# Computed formation energies of crystals that contain molybdenum

For 13 crystals that contain molybdenum, the formation energies given below were computed with GPAW at the PBE+D3(BJ) level. The mean atomic mass listed in the table is derived from the composition rather than from the calculations.

| crystal | structure | formation energy (eV/atom) | mean atomic mass (u) |
|---|---|---|---|
| TiMo3Te8 | Pm | -0.3389 | 113 |
| Li2Mo6P3Cl3 | Pm | -0.3817 | 56 |
| NbMoTe2Se2 | P3m1 | -0.5460 | 100 |
| Mo3SnSe3S5 | P3m1 | -0.6397 | 67 |
| TaWMo2Se8 | P3m1 | -0.6759 | 99 |
| W2MoSnS8 | P3m1 | -0.7173 | 70 |
| Nb2Mo2Se3S5 | P3m1 | -0.9534 | 65 |
| Mo2S3O3 | Cmm2 | -0.9888 | 42 |
| TiWMoS6 | Cm | -1.0609 | 58 |
| Zr2MoSnS8 | P3m1 | -1.1056 | 54 |
| ZrMoS4 | Pmma | -1.1483 | 53 |
| CdMoTeO6 | P-42_1m | -1.5551 | 48 |
| MoO3 | Ama2 | -1.8914 | 36 |

Among the crystals considered, TiMo3Te8 has the highest formation energy (-0.3389 eV/atom), while MoO3 has the lowest (-1.8914 eV/atom). In general, the mean atomic mass is higher where the formation energy is higher, although the relation is not strict.

One departure from the trend concerns Li2Mo6P3Cl3 and W2MoSnS8: the formation energy of Li2Mo6P3Cl3 is higher (-0.3817 eV/atom versus -0.7173 eV/atom), yet its mean atomic mass (56 u) is lower than that of W2MoSnS8 (70 u). The 3 crystals that contain oxygen have a mean formation energy of -1.4784 eV/atom, compared with -0.7568 eV/atom for the remaining entries.